Calculated formation energy and shear modulus of crystals that contain zinc

We collect here the formation energy and shear modulus of 12 crystals that contain zinc. WC calculations in SIESTA 5.4.2 provide every value.

| crystal | structure | formation energy (eV/atom) | shear modulus (GPa) |
|---|---|---|---|
| ZnHgS2 | P6_3mc | -0.5270 | 16 |
| ZnTe | zinc blende | -0.2525 | 23 |
| Zn3PbTe4 | P-43m | -0.1533 | 2 |
| ZnSiTe3 | R3c | 0.0244 | 14 |
| MgZnO2 | Pmc2_1 | -2.2314 | 39 |
| Zn3CdO4 | P-43m | -1.4026 | 39 |
| MgZnO2 | Pmn2_1 | -2.1443 | 28 |
| Zn4TeSe2S | Pmm2 | -0.5582 | 25 |
| TiZn2PbO6 | R3 | -1.9147 | 63 |
| NbZn3 | Cu3Au type | -0.1624 | 86 |
| Zn3Au | P-6m2 | -0.0777 | 45 |
| TiZn3 | Cu3Au type | -0.2029 | 56 |

- ZnSiTe3 has the highest formation energy in the table, 0.0244 eV/atom, and MgZnO2 (Pmc2_1) the lowest, -2.2314 eV/atom.
- Across the table, the shear modulus and the formation energy appear unrelated.
- Averaged over the 4 crystals that contain oxygen, the formation energy comes to -1.9232 eV/atom, compared with -0.2387 eV/atom for the rest.